**Results for crystals of two elements (maximum atomic spin moment and density)**

I calculated the maximum atomic spin moment and density of 10 crystals of two elements with PBEsol, using VASP 6.6.1, and the values are collected in the table below. Keep in mind that the mean atomic mass is not a computed result. It is fixed by the composition.

```
crystal            max. spin moment of an atom (μB)  mean atomic mass (u)  density (g/cm³)
GdAs (NiAs type)                                6.8                116.09             7.58
Mn2O3 (Ia-3)                                    3.8                 31.57             5.08
FePt (CsCl type)                                3.0                125.46            15.26
FeCo3 (Fm-3m)                                   2.6                 58.16             9.01
FeNi (Fd-3m)                                    2.5                 57.27             8.79
Fe2Ni (CdI2 type)                               2.5                 56.79             8.57
CrO2 (rutile)                                   2.1                 28.00             5.00
Mn3B4 (Immm)                                    1.6                 29.72             6.39
TiCu (CsCl type)                                0.6                 55.71             6.58
Al3Co2 (R-3m)                                   0.6                 39.76             5.18
```

There is a loose tendency for crystals with a higher density to have a higher mean atomic mass too. FeNi and GdAs don't fit the trend. Although FeNi has the higher density (8.79 g/cm³ versus 7.58 g/cm³), its mean atomic mass is lower: 57.27 u against 116.09 u.

GdAs has the heavier atoms, yet it is less dense than FeNi. This comes from the larger volume per atom, 25.42 Å³ compared with 10.82 Å³. I averaged the density separately: 10.41 g/cm³ for the 4 crystals that contain iron, and 5.97 g/cm³ for the rest.